### Debye temperature and bulk modulus in a set of crystals that contain copper

We list 7 crystals that contain copper in the table below. Each row shows the Debye temperature and bulk modulus of one crystal. These values were computed with PET-OMat-S+D3(BJ) in UPET 0.3.1.

\begin{tabular}{lrrr}
\hline
crystal & structure & elastic Debye temperature (K) & bulk modulus (GPa) \\
\hline
CdCu2SiTe4 & Ama2 & 202 & 54 \\
In4Cu4TeSe3S4 & P1 & 231 & 61 \\
Cu3SbS3 & R3c & 233 & 49 \\
Cu4SiCS6 & C2 & 295 & 62 \\
ScInCu2O4 & R-3m & 377 & 134 \\
AlInCu2O4 & R-3m & 400 & 145 \\
GaCuW2O8 & P2 & 445 & 159 \\
\hline
\end{tabular}

The Debye temperature ranges from 202 K for CdCu2SiTe4 to 445 K for GaCuW2O8. Where the Debye temperature is higher, the bulk modulus is usually higher too. Compare Cu3SbS3 with CdCu2SiTe4. The Debye temperature is higher for Cu3SbS3 (233 K against 202 K). The bulk modulus is lower for Cu3SbS3 (49 GPa against 54 GPa). This runs against the tendency. Of the crystals in the table, 3 contain oxygen. For these, the Debye temperature averages 407 K. For the rest, it averages 240 K.